Using UPET with PET-MAD-S 1.6+D3(BJ), we calculated the mean nearest-neighbour distance and surface energy of 9 films that contain selenium. The results are tabulated here.

| crystal | crystal structure | film | mean nearest-neighbour distance (Å) | surface energy (J/m²) |
|---|---|---|---|---|
| BeSe(11-20) | wurtzite | 7.3 Å | 2.16 | 0.654 |
| Bi2SeO2(101) | I4/mmm | 3.7 Å | 2.27 | 0.572 |
| Zn3Se2S(11-20) | P3m1 | 8.0 Å | 2.33 | 0.598 |
| ZnCdSeS(010) | Pmc2_1 | 7.0 Å | 2.39 | 0.545 |
| ZnCd2SeS2(11-20) | P3m1 | 8.3 Å | 2.40 | 0.562 |
| Zn5Te3Se2(11-20) | R3m | 8.4 Å | 2.50 | 0.473 |
| CdHg4TeSe4(010) | Imm2 | 6.7 Å | 2.64 | 0.362 |
| Sb2Te2Se(010) | C2/m | 8.4 Å | 2.69 | 0.377 |
| Cd2HgTe2Se(010) | Imm2 | 6.9 Å | 2.71 | 0.396 |

Across the set, surface energy spans 0.362 J/m² (CdHg4TeSe4(010)) to 0.654 J/m² (BeSe(11-20)). In general, mean nearest-neighbour distance falls as surface energy rises in this set. For Cd2HgTe2Se(010) and CdHg4TeSe4(010), the trend is reversed: 0.396 J/m² against 0.362 J/m² in surface energy, but 2.71 Å against 2.64 Å in mean nearest-neighbour distance, so the mean nearest-neighbour distance of Cd2HgTe2Se(010) is larger. Among the 4 crystals that contain tellurium, the mean surface energy is 0.402 J/m². For all others it is 0.586 J/m².